### Computed distance to the site's neighbours and maximum gap near the Fermi level for a set of tantalum-doped crystals

For each of 7 tantalum-doped crystals, the table gives the distance to the site's neighbours and maximum gap near the Fermi level as calculated with PBEsol in the unnamed plane-wave code.

| crystal | crystal structure | defect | mean distance to neighbours (Å) | max. gap near the Fermi level (eV) |
|---|---|---|---|---|
| WMoTe4 | – | Ta-doped, sheet, cell of 36 atoms | 2.753 | 1.125 |
| LiZrAlPd | F-43m | Ta-doped, cell of 32 atoms | 2.673 | 0.906 |
| ZrSiC2 | P6_3mc | Ta-doped, cell of 32 atoms | 2.043 | 0.420 |
| SrHfO3 | Pnma | Ta-doped, cell of 40 atoms | 2.020 | 3.776 |
| V2O5 | Pmmn | Ta-doped, cell of 28 atoms | 1.935 | 1.489 |
| LaNbO4 | I4_1/a | Ta-doped, cell of 48 atoms | 1.871 | 4.149 |
| SrMoO4 | I4_1/a | Ta-doped, cell of 24 atoms | 1.864 | 3.517 |

- Ta-doped WMoTe4 has the largest distance to the site's neighbours in the table, 2.753 Å. The smallest is that of Ta-doped SrMoO4, 1.864 Å.
- A larger distance to the site's neighbours mostly goes with a smaller maximum gap near the Fermi level in these crystals.
- The trend does not hold for Ta-doped WMoTe4 relative to Ta-doped ZrSiC2: distance to the site's neighbours 2.753 Å against 2.043 Å, maximum gap near the Fermi level 1.125 eV against 0.420 eV. The crystal with the larger distance to the site's neighbours thus has the larger maximum gap near the Fermi level.
- Crystals that contain oxygen (4 in the table) average 1.923 Å in distance to the site's neighbours, against 2.490 Å for the others.